# Density of states near the Fermi level and defect formation energy for point defects in crystals that contain phosphorus

We start from a table of 13 point defects in crystals that contain phosphorus. For each one it gives the density of states near the Fermi level and defect formation energy, as calculated with PBEsol in the unnamed code.

| crystal | crystal structure | defect | DOS within 0.4 eV of the Fermi level (states/eV per atom) | defect formation energy (eV) |
|---|---|---|---|---|
| Nb2AsP | Imm2 | As-on-Nb antisite (next to 2 As and 4 P), cell of 36 atoms | 0.38 | 3.8 |
| Ta2WMoP4 | Amm2 | Ta vacancy (site 2 of 2), cell of 23 atoms | 0.35 | 3.5 |
| Ba3Zn2Au2P4 | P-3m1 | Ba vacancy (next to 6 Au and 6 P), cell of 32 atoms | 0.14 | 3.3 |
| WP2 | C2/m | C interstitial, cell of 37 atoms | 0.29 | 3.3 |
| Ti3Mo3P4C2 | P-3m1 | Ti interstitial, cell of 49 atoms | 0.42 | 3.0 |
| Ta2Mo2AsP3 | Cm | Ta vacancy (site 1 of 2), cell of 23 atoms | 0.37 | 2.7 |
| NiAsP | Pca2_1 | P vacancy, cell of 23 atoms | 0.29 | 2.3 |
| Ca3As2P | P-62m | P vacancy, cell of 35 atoms | 0.15 | 1.9 |
| FeP | Pnma | Fe vacancy, cell of 31 atoms | 0.48 | 1.9 |
| Co3Ni3As4P2 | Cm | Ni-on-As antisite (site 3 of 4), cell of 24 atoms | 0.58 | 1.7 |
| In4SbAs2P | Cmmm | P interstitial, cell of 33 atoms | 0.41 | 0.7 |
| InBP2 | R3m | In vacancy, cell of 27 atoms | 0.17 | −0.2 |
| Ga4In2Sb3P3 | Pmm2 | O interstitial, cell of 25 atoms | 0.05 | −1.8 |

The density of states near the Fermi level ranges from 0.05 states/eV per atom for the O interstitial in Ga4In2Sb3P3 up to 0.58 states/eV per atom for the Ni-on-As antisite in Co3Ni3As4P2. In this table, the defect formation energy and the density of states near the Fermi level show no clear relation. If we separate the 3 crystals that contain indium from the rest, the mean density of states near the Fermi level is 0.21 states/eV per atom for the first group and 0.34 states/eV per atom for the second. The defects are neutral, and their energies are for atoms exchanged with the pure elements.